The table lists the lattice parameter a and density of 6 crystals of space group P-4m2 that contain phosphorus, calculated with MS2 in VASP 6.6.1.

```
crystal,a (Å),density (g/cm³)
In2SbP,4.390,5.30
Ga2SbP,4.064,5.04
AlInP2,4.003,3.70
GaInP2,3.986,4.50
GaAlP2,3.869,3.25
InBP2,3.572,4.41
```

The density and the lattice parameter a tend to rise together. GaInP2 and AlInP2 run against this tendency. GaInP2 has the higher density, 4.50 g/cm³ against 3.70 g/cm³, but its lattice parameter a, 3.986 Å, is smaller than the 4.003 Å of AlInP2. Highest value of density: In2SbP, 5.30 g/cm³. Lowest value: GaAlP2, 3.25 g/cm³.